For 8 fluorine-doped crystals that contain oxygen, the table gives the distance to the site's neighbours and maximum gap near the Fermi level as calculated with r2SCAN in VASP.

| crystal | crystal structure | defect | mean distance to neighbours (Å) | max. gap near the Fermi level (eV) |
|---|---|---|---|---|
| NaNO2 | Imm2 | F-doped, cell of 32 atoms | 1.95 | 1.55 |
| WO3 | ReO3 type | F-doped, cell of 32 atoms | 2.00 | 0.85 |
| LiO | P6_3/mmc | F-doped, cell of 32 atoms | 2.01 | 1.96 |
| Rb3NbO8 | I-42m | F-doped, cell of 24 atoms | 2.08 | 2.46 |
| ScAl2GaO6 | Imm2 | F-doped, cell of 40 atoms | 2.10 | 3.35 |
| SrLi2Nb2O7 | Cmcm | F-doped, cell of 24 atoms | 2.14 | 2.27 |
| Zr3TiO8 | I-42m | F-doped, cell of 24 atoms | 2.27 | 3.39 |
| Ba3Zr2O7 | I4/mmm | F-doped, cell of 24 atoms | 2.34 | 3.90 |

As a tendency, crystals whose maximum gap near the Fermi level is larger also have a larger distance to the site's neighbours. The tendency does not hold for F-doped NaNO2 and F-doped WO3: the maximum gap near the Fermi level of F-doped NaNO2 is larger (1.55 eV against 0.85 eV), but its distance to the site's neighbours, 1.95 Å, is smaller than that of F-doped WO3, 2.00 Å. Of the crystals listed, F-doped Ba3Zr2O7 has the largest maximum gap near the Fermi level, at 3.90 eV, and F-doped WO3 the smallest maximum gap near the Fermi level, at 0.85 eV.